# Calculated distance to the site's neighbours and change in volume per atom of point defects in crystals that contain antimony

For 11 point defects in crystals that contain antimony, we calculated the distance to the site's neighbours and change in volume per atom with SevenNet-0, using SevenNet, and the results are collected in the table below.

| crystal | crystal structure | defect | mean distance to neighbours (Å) | change in volume (%) |
|---|---|---|---|---|
| Al2SbAs | R3m | Ni-doped, cell of 28 atoms | 2.413 | −2.344 |
| In2SbAs | P3m1 | 5.56% Zn | 2.611 | −1.737 |
| In2Ni3Sb2 | Cm | 16.7% Co | 2.615 | −0.314 |
| Al2Ga2Sb3As | R3m | Si-doped, cell of 32 atoms | 2.643 | −0.414 |
| GaAlSb2 | Pm | Si-doped, cell of 24 atoms | 2.662 | −0.311 |
| CrSb2 | I4/mcm | Ge-doped, cell of 24 atoms | 2.756 | −2.266 |
| Cs3Sb2Br9 | P-3m1 | 25% Mg | 2.762 | −3.094 |
| InAlSb2 | Cm | 25% Hf | 2.804 | −0.143 |
| InSb | wurtzite | 4.17% Cd | 2.852 | −0.284 |
| AlGaInSb3 | Cm | Sn-doped, cell of 24 atoms | 2.918 | 0.635 |
| Li3Sb | P6_3/mmc | 4.17% Hg | 2.965 | 0.956 |

- As a rule, though not without exceptions, a larger change in volume per atom goes along with a larger distance to the site's neighbours in this set.
- The trend does not hold for In2Ni3Sb2 with 16.7% Co and Cs3Sb2Br9 with 25% Mg. Although the change in volume per atom of In2Ni3Sb2 with 16.7% Co, −0.314 %, is larger than that of Cs3Sb2Br9 with 25% Mg, −3.094 %, its distance to the site's neighbours is smaller, at 2.615 Å against 2.762 Å.
- The values of the change in volume per atom span from −3.094 %, found for Cs3Sb2Br9 with 25% Mg, to 0.956 %, found for Li3Sb with 4.17% Hg.